## The mean nearest-neighbour distance and band gap of crystals that contain magnesium

Here we collect the mean nearest-neighbour distance and band gap of 9 crystals that contain magnesium. Every value was calculated with r2SCAN+rVV10, using VASP 6.6.1.

| crystal | structure | mean nearest-neighbour distance (Å) | band gap (eV) |
|---|---|---|---|
| Mg3ZnO4 | Cmmm | 2.091 | 4.2 |
| MgZnW2O8 | P2 | 1.877 | 3.5 |
| MgC2 | rutile | 1.549 | 2.8 |
| MgSiN2 | R3m | 1.778 | 2.1 |
| MgZrGe2O5 | P3m1 | 2.021 | 1.3 |
| MgCdHgSe3 | P3m1 | 2.610 | 0.6 |
| MgCd | CsCl type | 2.989 | 0.0 |
| MgSnTeSe | P-6m2 | 2.724 | 0.0 |
| MgSnSe2 | P4/mmm | 2.879 | 0.0 |

As a rule of thumb, the band gap tends to be smaller where the mean nearest-neighbour distance is larger. There are exceptions. Not all crystals follow this pattern. The mean nearest-neighbour distance is larger for Mg3ZnO4 (2.091 Å) than for MgSiN2 (1.778 Å), whereas the band gap of Mg3ZnO4 (4.2 eV) is larger than that of MgSiN2 (2.1 eV).